### Table of maximum gap near the Fermi level, change in volume per atom and distance to the site's neighbours for point defects in crystals that contain tungsten

The table below lists the maximum gap near the Fermi level, change in volume per atom and distance to the site's neighbours of 16 point defects in crystals that contain tungsten, calculated with rVV10 in the unnamed code.

```
crystal     crystal structure                      defect  max. gap near the Fermi level (eV)  change in volume (%)  mean distance to neighbours (Å)
W3MoSe8                  Imm2  In-doped, cell of 24 atoms                               0.398                  3.54                            2.714
WMoTeSe3                   Cm  Sb-doped, cell of 24 atoms                               0.748                  1.01                            2.796
WS2                  P6_3/mmc  Se-doped, cell of 24 atoms                               0.921                  1.00                            2.567
WMo3O12                    Pm                     8.33% N                               0.286                  0.81                            1.845
W4Te3Se5                   Cm  Nb-doped, cell of 24 atoms                               0.709                  0.59                            2.626
WMoO6                      Pm  Nb-doped, cell of 32 atoms                               1.165                  0.52                            1.966
W2Mo2TeSe7                 Cm  Bi-doped, cell of 48 atoms                               0.624                  0.27                            2.926
WMoS4                      Cm  As-doped, cell of 36 atoms                               0.730                 -0.04                            2.580
WTe2                 P6_3/mmc  Ge-doped, cell of 24 atoms                               0.387                 -0.10                            2.541
WMoSe2S2                   Pm                      25% Re                               0.527                 -0.31                            2.487
W4Te7Se                    Cm  Sb-doped, cell of 24 atoms                               0.407                 -0.34                            2.806
W3MoS8                  P-6m2   V-doped, cell of 48 atoms                               0.673                 -0.47                            2.379
WMoTe4                     Cm   V-doped, cell of 36 atoms                               0.642                 -0.79                            2.724
WSe2                 P6_3/mmc  Cr-doped, cell of 24 atoms                               0.689                 -0.83                            2.500
WMo3S8                   Imm2  Cr-doped, cell of 24 atoms                               0.538                 -1.10                            2.357
W3MoTe8                 P-6m2                    4.17% As                               0.340                 -1.18                            2.565
```

The largest distance to the site's neighbours belongs to Bi-doped W2Mo2TeSe7, and the smallest to WMo3O12 with 8.33% N. Knowing the distance to the site's neighbours of a crystal in this table tells you little about its change in volume per atom. Averaged over the 7 crystals that contain tellurium, the distance to the site's neighbours is 2.712 Å. For the rest it is 2.377 Å.